This screening covers 6 crystals that contain carbon. For each crystal, the effective electron mass, minimum direct gap and effective hole mass were computed at the LDA level using SIESTA 5.4.2. The atomic positions and cell shapes were taken from a prior PBE relaxation.

| crystal | structure | electron mass (mₑ) | minimum direct gap (eV) | hole mass (mₑ) |
|---|---|---|---|---|
| TiSiC2 | P6_3mc | 0.36 | 1.0 | 0.6 |
| Si4SnC5 | I-4m2 | 0.29 | 1.2 | 0.5 |
| SiCO4 | P4/nbm | 0.31 | 1.2 | 1.7 |
| Si6SnC7 | R3m | 0.43 | 2.3 | 0.6 |
| Si7SnC8 | P3m1 | 0.38 | 2.6 | 0.6 |
| LiPC2O6 | R32 | 2.09 | 2.7 | 3.2 |

The minimum direct gap generally increases with the effective electron mass. This holds for most, though not necessarily all, of the crystals. The trend does not hold for TiSiC2 and Si4SnC5. TiSiC2 has a larger effective electron mass than Si4SnC5 (0.36 mₑ and 0.29 mₑ). Its minimum direct gap of 1.0 eV is still smaller than the 1.2 eV of Si4SnC5. The effective electron mass of LiPC2O6 is the largest in this set, at 2.09 mₑ. At the other end, Si4SnC5 has an effective electron mass of 0.29 mₑ.